Computed effective hole mass, minimum direct gap and volume per atom of crystals that contain oxygen

Calculations with HSE06, run in the unnamed code, gave the effective hole mass, minimum direct gap and volume per atom of 9 crystals that contain oxygen, which are listed in the table.

| crystal | hole mass (mₑ) | minimum direct gap (eV) | volume per atom (Å³) |
|---|---|---|---|
| TaAgO3 (cubic perovskite) | 1.5 | 3.8 | 12.39 |
| ZrSnPb2O6 (Pmm2) | 0.9 | 4.0 | 14.14 |
| ThZrTiO6 (Cm) | 1.5 | 5.1 | 13.72 |
| CaTiO3 (I4/mcm) | 1.7 | 3.9 | 11.11 |
| Ba3ZnP2O (P4/mmm) | 0.4 | 1.2 | 31.35 |
| HfO2 (Pca2_1) | 1.9 | 6.4 | 11.14 |
| Cu2O (Pn-3m) | 0.5 | 2.0 | 13.08 |
| SnO2 (rutile) | 1.3 | 2.9 | 12.02 |
| ZnO (P6_3mc) | 0.7 | 2.4 | 11.93 |

In this set, the minimum direct gap was largest for HfO2, with 6.4 eV, and smallest for Ba3ZnP2O, with 1.2 eV. Across the table, the effective hole mass was generally larger for crystals whose minimum direct gap was larger. Comparing ZrSnPb2O6 with TaAgO3 went against the tendency: the minimum direct gap of ZrSnPb2O6 was larger (4.0 eV against 3.8 eV), yet its effective hole mass was smaller (0.9 mₑ against 1.5 mₑ).